Band gaps of crystals with the zinc-blende structure

For 7 crystals with the zinc-blende structure, I ran r2SCAN+D4 calculations in VASP and collected the band gaps in the table below. These runs start from structures that had already been relaxed with PBE. The calculations do not produce the mean atomic mass. It is taken from the formula.

\begin{tabular}{lrr}
\hline
crystal & mean atomic mass (u) & band gap (eV) \\
\hline
CdSe & 96 & 1.0 \\
NaSb & 72 & 0.0 \\
InP & 73 & 0.9 \\
InAs & 95 & 0.0 \\
HgTe & 164 & 0.0 \\
MgO & 20 & 4.2 \\
CdTe & 120 & 1.1 \\
\hline
\end{tabular}

For this set, knowing the mean atomic mass tells you little about the band gap.